## Results for films that contain platinum: work function and surface energy

We calculated the work function and surface energy of 13 films that contain platinum with r2SCAN, using GPAW. The values are collected below.

```
crystal          crystal structure    film  work function (eV)  surface energy (J/m²)
BaPtSi3(100)                  I4mm   6.6 Å               3.617                   0.87
PtSn(10-10)              NiAs type  14.3 Å               4.440                   1.02
HgPt3(111)              Cu3Au type   4.6 Å               5.121                   1.23
TiPtGe2(010)                Pmc2_1  19.3 Å               4.837                   1.41
PtGe(100)                     Pnma  11.5 Å               4.923                   1.43
InPt3(111)              Cu3Au type   4.6 Å               4.970                   1.46
PtSi(010)                     Pnma   5.4 Å               4.882                   1.55
PtRuSiGe(001)                 P2_1   9.9 Å               4.479                   1.61
NiPtSi2(100)                Pmn2_1   7.0 Å               4.920                   1.72
Cu2Pt(010)                  P2_1/m   6.8 Å               4.579                   1.89
ZrTiPt2Si2(100)             Pmn2_1   5.8 Å               4.463                   2.32
Nb2PtRu(110)                P4/mmm   6.0 Å               4.599                   2.41
Pt2Mo(001)                    Immm  16.5 Å               5.451                   2.44
```

- In this set, the surface energy does not follow the work function in any clear way.
- PtSn(10-10) and ZrTiPt2Si2(100) are almost equal in work function, 4.440 eV and 4.463 eV, while the surface energy is 1.02 J/m² for PtSn(10-10) and 2.32 J/m² for ZrTiPt2Si2(100).
- The work function is largest for Pt2Mo(001) and smallest for BaPtSi3(100), with values of 5.451 eV and 3.617 eV.